Below are the formation energy, density and minimum direct gap for 8 crystals of space group P-6m2 that contain nitrogen. All values are my own calculations, done with r2SCAN+D3(BJ) in VASP 6.6.1.

```
crystal,formation energy (eV/atom),density (g/cm³),minimum direct gap (eV)
AlB7N8,-1.01,2.267,3.3
GaBN2,0.01,3.574,2.1
AlBPN,-0.59,2.213,1.0
InBPN,0.28,4.091,1.0
Ga4PN3,0.23,4.137,0.5
B6AsN5,-0.23,2.727,0.5
B4AsN3,0.13,2.914,0.2
B4PN3,-0.36,2.253,0.2
```

- On the whole, the density is higher where the formation energy is higher.
- AlBPN and AlB7N8 go against this. AlBPN has the higher formation energy of the two, -0.59 eV/atom compared with -1.01 eV/atom, but its density, 2.213 g/cm³, is lower than the 2.267 g/cm³ of AlB7N8.
- The density ranges from 2.213 g/cm³ for AlBPN to 4.137 g/cm³ for Ga4PN3.